Net spin moment per atom and density across crystals of two elements

We ran r2SCAN+D3(BJ) calculations in VASP on 7 crystals of two elements, and what you see in the table are the resulting net spin moment per atom and density.

```
crystal  structure  net moment per atom (μB)  density (g/cm³)
CrI2          P2_1                      0.00             5.08
CuF2          Pbca                      0.00             5.26
CuF         I4/mmm                      0.04             5.99
VS2       P6_3/mmc                      0.32             3.65
VSe2           R3m                      0.35             5.69
MoO2      fluorite                      0.67             7.14
GdP      rock salt                      3.50             6.72
```

There's a tendency here. Where the density is higher, the net spin moment per atom is usually larger as well. If you compare CuF2 with VS2, it goes against the trend. CuF2 has the higher density (5.26 g/cm³ against 3.65 g/cm³), and still its net spin moment per atom (0.00 μB) is smaller than that of VS2 (0.32 μB).